## Density of states near the Fermi level and volume per atom for crystals of three elements

We calculated density of states near the Fermi level and volume per atom for 8 crystals of three elements. The method was PBEsol. The program was VASP 6.6.1. The results are listed below.

```
crystal,DOS within 0.2 eV of the Fermi level (states/eV per atom),volume per atom (Å³)
KVSe2 (R3m),1.07,22.934
LiBiS3 (R-3c),0.73,21.616
LaAl3Cu (I4mm),0.28,19.204
Li5MgP (P4/mmm),0.32,18.223
FeHSe2 (Cmcm),0.72,15.943
TaGaAs (C2),0.43,15.881
Re3S3N2 (P-62m),0.64,12.451
TaAlCo4 (F-43m),1.22,11.721
```

The volume per atom does not follow the density of states near the Fermi level in any clear way here.